For 14 films that contain phosphorus, the minimum direct gap, electron affinity and ionisation energy were computed with GPAW 26.7.0 using HSE06@PBE. The values are collected in the table below. The structures used here are those obtained from a preceding relaxation with r2SCAN.

| crystal | crystal structure | film | minimum direct gap (eV) | electron affinity (eV) | ionisation energy (eV) |
|---|---|---|---|---|---|
| Li4PH(001) | I4_1/a | 9.0 Å | 2.367 | 1.66 | 3.85 |
| Na3PN2O6(010) | Imm2 | 10.5 Å | 4.217 | 2.30 | 6.51 |
| Ga2InP3(110) | Cmc2_1 | 3.9 Å | 2.976 | 3.19 | 6.14 |
| In4AsP3(010) | Cm | 4.2 Å | 2.619 | 3.30 | 5.92 |
| Al2GaAs2P(11-20) | P3m1 | 4.0 Å | 2.816 | 3.38 | 6.07 |
| Al3Ga2P5(010) | Cm | 3.9 Å | 3.072 | 3.45 | 6.38 |
| GaInP2(11-20) | P3m1 | 8.0 Å | 2.439 | 3.46 | 5.82 |
| AlP(10-10) | wurtzite | 16.7 Å | 2.711 | 3.54 | 6.11 |
| GaP(10-10) | wurtzite | 10.0 Å | 2.251 | 3.55 | 5.67 |
| AlGaAsP(010) | Cm | 11.8 Å | 2.308 | 3.96 | 5.72 |
| AlInP2(100) | P-4m2 | 18.0 Å | 2.242 | 3.97 | 5.73 |
| CdSnP2(110) | I-42d | 8.3 Å | 1.739 | 4.09 | 5.65 |
| Ga6Sb2AsP3(100) | C2 | 6.1 Å | 1.043 | 4.47 | 5.51 |
| Ga6As5P(010) | Cm | 6.0 Å | 1.294 | 4.55 | 5.47 |

A larger minimum direct gap generally goes along with a higher ionisation energy in this table. The tendency is not without exceptions. Thus Li4PH(001) has a larger minimum direct gap than AlInP2(100) (2.367 eV against 2.242 eV), yet its ionisation energy is lower: 3.85 eV compared with 5.73 eV. At the upper end of the ionisation energy values stands Na3PN2O6(010) with 6.51 eV. The lower end is held by Li4PH(001), with 3.85 eV.